### Table of band gap, mean nearest-neighbour distance and electron affinity for sheets that contain indium

Here 9 sheets that contain indium are compared by their band gap, mean nearest-neighbour distance and electron affinity, each value calculated with PBE+D3(BJ) as implemented in GPAW.

```
crystal,form,band gap (eV),mean nearest-neighbour distance (Å),electron affinity (eV)
InS,"parallel, S over a hollow",1.41,2.5296,4.700
InSe,"parallel, Se over Se",1.27,2.6553,4.479
InTe,"parallel, Te over Te",1.27,2.8146,3.911
In8Se5S3,single layer,1.75,2.5870,4.355
InTeI,single layer,1.99,2.7693,4.033
ScInS3,single layer,0.75,2.5065,5.776
In2S3,"turned 180°, S over S",0.96,2.5794,5.858
In6Te2Se3S,single layer,1.59,2.6597,4.226
GaInSeS,"turned 180°, Se over a hollow",1.15,2.5133,4.675
```

Of all entries, InTe shows the largest mean nearest-neighbour distance (2.8146 Å), while ScInS3 shows the smallest (2.5065 Å). If the rows are compared pairwise, the one with the larger electron affinity usually has the smaller mean nearest-neighbour distance. Compare In2S3 with GaInSeS. With 5.858 eV against 4.675 eV, In2S3 has the larger electron affinity, and still its mean nearest-neighbour distance is larger: 2.5794 Å against 2.5133 Å.